Calculated minimum direct gaps for crystals with the wurtzite structure

This table holds calculated minimum direct gaps for 9 crystals with the wurtzite structure. The method was AM05, run in Elk 10.4.9. Before these calculations, each crystal structure had been relaxed with PBE. Unlike the other values, the mean atomic mass is simply worked out from the formula.

| crystal | minimum direct gap (eV) | mean atomic mass (u) |
|---|---|---|
| BN | 8.16 | 12.4 |
| ZnSe | 1.17 | 72.2 |
| ZnS | 2.06 | 48.7 |
| GaAs | 0.17 | 72.3 |
| AlN | 4.04 | 20.5 |
| GaP | 1.25 | 50.3 |
| GaN | 1.76 | 41.9 |
| ZnTe | 1.07 | 96.5 |
| InP | 0.49 | 72.9 |

The minimum direct gap ranges from 0.17 eV for GaAs to 8.16 eV for BN. Crystals with a higher mean atomic mass tend to have a smaller minimum direct gap. The rule is not strict. ZnTe and GaAs break the pattern. With 96.5 u against 72.3 u, ZnTe has the higher mean atomic mass. Its minimum direct gap of 1.07 eV is larger than the 0.17 eV of GaAs. The mean minimum direct gap is 4.65 eV for the 3 crystals that contain nitrogen, and 1.03 eV for the rest.